Table of density of states near the Fermi level, band gap and mean nearest-neighbour distance for films that contain phosphorus

The following table holds results for 13 films that contain phosphorus, namely their density of states near the Fermi level, band gap and mean nearest-neighbour distance. These were computed with PBEsol in VASP 6.6.1.

```json
[
  {"crystal": "CoReP(010)", "crystal structure": "Pnma", "film": "3.8 Å", "DOS within 0.2 eV of the Fermi level (states/eV per atom)": 1.233, "band gap (eV)": 0.00, "mean nearest-neighbour distance (Å)": 2.213},
  {"crystal": "MoP4(001)", "crystal structure": "C2/c", "film": "5.4 Å", "DOS within 0.2 eV of the Fermi level (states/eV per atom)": 0.432, "band gap (eV)": 0.00, "mean nearest-neighbour distance (Å)": 2.225},
  {"crystal": "BaMn2P2(101)", "crystal structure": "I4/mmm", "film": "10.8 Å", "DOS within 0.2 eV of the Fermi level (states/eV per atom)": 0.694, "band gap (eV)": 0.00, "mean nearest-neighbour distance (Å)": 2.424},
  {"crystal": "ZnPbPN(11-20)", "crystal structure": "P3m1", "film": "7.5 Å", "DOS within 0.2 eV of the Fermi level (states/eV per atom)": 0.170, "band gap (eV)": 0.00, "mean nearest-neighbour distance (Å)": 2.108},
  {"crystal": "SrSnP(100)", "crystal structure": "P4/nmm", "film": "4.3 Å", "DOS within 0.2 eV of the Fermi level (states/eV per atom)": 0.347, "band gap (eV)": 0.00, "mean nearest-neighbour distance (Å)": 2.587},
  {"crystal": "CoP(100)", "crystal structure": "Pnma", "film": "12.5 Å", "DOS within 0.2 eV of the Fermi level (states/eV per atom)": 0.582, "band gap (eV)": 0.00, "mean nearest-neighbour distance (Å)": 2.174},
  {"crystal": "RuWP2(010)", "crystal structure": "Pmn2_1", "film": "5.8 Å", "DOS within 0.2 eV of the Fermi level (states/eV per atom)": 0.530, "band gap (eV)": 0.00, "mean nearest-neighbour distance (Å)": 2.390},
  {"crystal": "Mo3PC2(10-10)", "crystal structure": "–", "film": "8 Å, P at the surface", "DOS within 0.2 eV of the Fermi level (states/eV per atom)": 0.659, "band gap (eV)": 0.00, "mean nearest-neighbour distance (Å)": 2.171},
  {"crystal": "CrP2(100)", "crystal structure": "C2/m", "film": "7.1 Å", "DOS within 0.2 eV of the Fermi level (states/eV per atom)": 0.576, "band gap (eV)": 0.00, "mean nearest-neighbour distance (Å)": 2.296},
  {"crystal": "MoP2(010)", "crystal structure": "Cmc2_1", "film": "11.2 Å", "DOS within 0.2 eV of the Fermi level (states/eV per atom)": 0.263, "band gap (eV)": 0.00, "mean nearest-neighbour distance (Å)": 2.265},
  {"crystal": "WP2(100)", "crystal structure": "C2/m", "film": "7.4 Å", "DOS within 0.2 eV of the Fermi level (states/eV per atom)": 0.509, "band gap (eV)": 0.00, "mean nearest-neighbour distance (Å)": 2.413},
  {"crystal": "Rh2P(111)", "crystal structure": "antifluorite", "film": "12.7 Å", "DOS within 0.2 eV of the Fermi level (states/eV per atom)": 0.461, "band gap (eV)": 0.00, "mean nearest-neighbour distance (Å)": 2.363},
  {"crystal": "In2SbP(100)", "crystal structure": "–", "film": "12 Å, P at the surface", "DOS within 0.2 eV of the Fermi level (states/eV per atom)": 0.551, "band gap (eV)": 0.00, "mean nearest-neighbour distance (Å)": 2.807}
]
```

The largest mean nearest-neighbour distance in the table belongs to In2SbP(100) (2.807 Å), and the smallest to ZnPbPN(11-20) (2.108 Å). In this table, the density of states near the Fermi level and the mean nearest-neighbour distance show no clear relation to each other.